Using the unnamed code with PBE, Poisson's ratio and band gap were computed for 14 crystals of four elements, and these values make up the table below.

```
crystal             Poisson's ratio  band gap (eV)
MgHgTeSe (P3m1)                0.34           0.25
Sc3GaIn2N6 (R3)                0.33           1.57
MgHfTlAg (F-43m)               0.33           0.00
NaLaSO (P4/nmm)                0.31           3.14
K2Au2GeSe4 (Fddd)              0.31           1.26
LuYSe2F2 (R-3m)                0.30           1.80
RbK3Ni2O4 (Amm2)               0.28           0.95
GaIn3As2P2 (R3m)               0.27           0.00
CaMgNb2P4 (P4/mmm)             0.27           0.00
Sr2HfFeO6 (Fm-3m)              0.26           0.00
ScAlGa2N4 (Cm)                 0.24           1.85
Sb4Te4SeS (Pm)                 0.23           0.33
CaHfAl2O6 (P4/mmm)             0.23           2.21
Si6Ge2SnC3 (Cm)                0.21           0.00
```

Splitting the table helps. For the 3 crystals that contain magnesium, the mean band gap is 0.08 eV, and for the remaining ones it is 1.19 eV. Plotted against each other, band gap and Poisson's ratio would show no clear trend in this table.

Usually the band gaps obtained with PBE fall below the measured ones.